The table lists the basal-plane product of resistivity and mean free path, bulk modulus, formation energy and c-axis Drude plasma energy of 6 crystals that contain copper, all calculated with r2SCAN in the unnamed code.

```json
[
  {"crystal": "AlCu (P4/mmm)", "basal-plane product of resistivity and mean free path (×10⁻¹⁶ Ω m²)": 10.42, "bulk modulus (GPa)": 128.6, "formation energy (eV/atom)": -0.1752, "c-axis Drude plasma energy (eV)": 8.67},
  {"crystal": "AlCuRu2 (I-4m2)", "basal-plane product of resistivity and mean free path (×10⁻¹⁶ Ω m²)": 8.71, "bulk modulus (GPa)": 225.4, "formation energy (eV/atom)": -0.1114, "c-axis Drude plasma energy (eV)": 3.83},
  {"crystal": "TiCu (CsCl type)", "basal-plane product of resistivity and mean free path (×10⁻¹⁶ Ω m²)": 14.52, "bulk modulus (GPa)": 139.9, "formation energy (eV/atom)": -0.0961, "c-axis Drude plasma energy (eV)": 4.17},
  {"crystal": "Cu3Pt2 (P-3m1)", "basal-plane product of resistivity and mean free path (×10⁻¹⁶ Ω m²)": 19.80, "bulk modulus (GPa)": 162.8, "formation energy (eV/atom)": 0.0856, "c-axis Drude plasma energy (eV)": 5.31},
  {"crystal": "AlCu2Ru (P-3m1)", "basal-plane product of resistivity and mean free path (×10⁻¹⁶ Ω m²)": 6.95, "bulk modulus (GPa)": 179.0, "formation energy (eV/atom)": 0.0895, "c-axis Drude plasma energy (eV)": 4.76},
  {"crystal": "CuRuW2 (I4/mmm)", "basal-plane product of resistivity and mean free path (×10⁻¹⁶ Ω m²)": 8.80, "bulk modulus (GPa)": 284.8, "formation energy (eV/atom)": 0.2581, "c-axis Drude plasma energy (eV)": 4.06}
]
```

Where the bulk modulus is higher, the formation energy is usually higher too. Compare AlCuRu2 and Cu3Pt2. Although the bulk modulus of AlCuRu2 is higher (225.4 GPa against 162.8 GPa), its formation energy (−0.1114 eV/atom) is lower than the 0.0856 eV/atom of Cu3Pt2.

The highest formation energy in the table belongs to CuRuW2 (0.2581 eV/atom), the lowest to AlCu (−0.1752 eV/atom). Of the entries, 3 contain aluminium, and their mean formation energy is −0.0657 eV/atom, compared with 0.0825 eV/atom for the remaining crystals.